**Calculated maximum atomic spin moment and maximum gap near the Fermi level for point defects in crystals that contain aluminium**

This entry recorded the maximum atomic spin moment and maximum gap near the Fermi level of 6 point defects in crystals that contain aluminium. All values were calculated at the PBE+D3 level with SIESTA 5.4.2. Before these calculations, all structures had been relaxed using PBEsol.

\begin{tabular}{lrrrr}
\hline
crystal & crystal structure & defect & max. spin moment of an atom (μB) & max. gap near the Fermi level (eV) \\
\hline
AlAuAsBr & Cc & Si-doped, cell of 32 atoms & 0.37 & 0.826 \\
Al5Ga3N8 & P3m1 & 11.1\% Pb & 0.22 & 1.412 \\
AlN & wurtzite & 2.78\% C & 0.52 & 3.562 \\
Al3AsP2 & C222 & As-on-Al antisite (next to 2 As and 2 P), cell of 24 atoms & 0.00 & 0.357 \\
RbKAl2F8 & Cmmm & Ge-doped, cell of 24 atoms & 0.38 & 3.562 \\
GaAlN2 & Cm & Ga vacancy (site 3 of 3), cell of 35 atoms & 0.63 & 2.209 \\
\hline
\end{tabular}

Crystals with a larger maximum atomic spin moment tended to have a larger maximum gap near the Fermi level as well. The tendency did not hold for the Ga vacancy in GaAlN2 and Ge-doped RbKAl2F8. With a larger maximum atomic spin moment (0.63 μB against 0.38 μB), the Ga vacancy in GaAlN2 nevertheless had the smaller maximum gap near the Fermi level of the two (2.209 eV against 3.562 eV).